Data set of single layers with mean nearest-neighbour distance and energy above the bulk

In this table, 13 single layers appear with their mean nearest-neighbour distance and energy above the bulk. None of the numbers were measured. All were calculated with PBE+D3(BJ) in GPAW.

```
crystal,mean nearest-neighbour distance (Å),energy above the bulk (J/m²)
GaIn3TeSe3,2.623,0.298
SiSn3S8,2.443,0.326
HgPbTeSe,2.807,0.327
HfSn2S6,2.563,0.328
HfSnSeS3,2.574,0.345
PbO,2.240,0.390
ScGaS3,2.347,0.446
Bi3SbTe6,3.051,0.451
LuVS6,2.274,0.466
InSb3Te6,2.979,0.471
ZrTiSe2S2,2.499,0.482
WMo2SnTe8,2.773,0.578
P,2.224,0.581
```

Sorting the entries by energy above the bulk does not put them in any recognisable order of mean nearest-neighbour distance. At the top end of the energy above the bulk range stands P with 0.581 J/m². The bottom end is GaIn3TeSe3 with 0.298 J/m².